### Calculated maximum zone-centre phonon frequency without LO shift and Young's modulus of crystals that contain selenium

The values in the table were not taken from experiment but calculated with PET-OMAD-S in UPET: they gave the maximum zone-centre phonon frequency without LO shift and Young's modulus of 15 crystals that contain selenium. The mean atomic mass in the table was not a result of the calculations but followed directly from the formula.

| crystal | structure | max. phonon at Γ, no LO shift (cm⁻¹) | Young's modulus (GPa) | mean atomic mass (u) |
|---|---|---|---|---|
| SiSe2 | Cc | 456 | 33.1 | 62.0 |
| NaLiSe | P4/nmm | 400 | 50.8 | 36.3 |
| ZnBeTeSe | R3m | 514 | 83.2 | 70.2 |
| Sb2Se | I4_1/amd | 167 | 61.5 | 107.5 |
| Ge3Sn2Te2Se3 | R3m | 178 | 50.9 | 94.7 |
| Sn4Te2SeS5 | Cm | 294 | 48.1 | 80.8 |
| CdSe2C2 | Pc | 996 | 75.5 | 58.9 |
| Zn2HgSe3 | Imm2 | 221 | 60.9 | 94.7 |
| HfSnSe | P4/nmm | 230 | 131.0 | 125.4 |
| Tl3BiSe3 | R3m | 161 | 23.1 | 151.3 |
| FeSe2 | Pa-3 | 303 | 256.8 | 71.3 |
| BeCd2Se3 | I-4m2 | 470 | 55.9 | 78.5 |
| Cu2HgSnSeS3 | Cm | 321 | 58.2 | 77.7 |
| Ge3TeSeS | Cm | 224 | 64.0 | 76.1 |
| Zn6Cd2SeS7 | P3m1 | 338 | 71.4 | 57.5 |

The maximum zone-centre phonon frequency without LO shift was highest for CdSe2C2 and lowest for Tl3BiSe3, with values of 996 cm⁻¹ and 161 cm⁻¹. Crystals with a higher mean atomic mass mostly had a lower maximum zone-centre phonon frequency without LO shift, though the tendency was not strict. This did not hold for ZnBeTeSe and NaLiSe. Although the mean atomic mass was higher for ZnBeTeSe (70.2 u) than for NaLiSe (36.3 u), the maximum zone-centre phonon frequency without LO shift of ZnBeTeSe (514 cm⁻¹) was higher than that of NaLiSe (400 cm⁻¹). Likewise, BeCd2Se3 did not follow the pattern. Its mean atomic mass was 78.5 u, higher than the 71.3 u of FeSe2, while its maximum zone-centre phonon frequency without LO shift was 470 cm⁻¹ and thus higher than the 303 cm⁻¹ found for FeSe2.

It should be kept in mind that calculations like these do not show whether all of these crystals can be made. Some exist only on paper.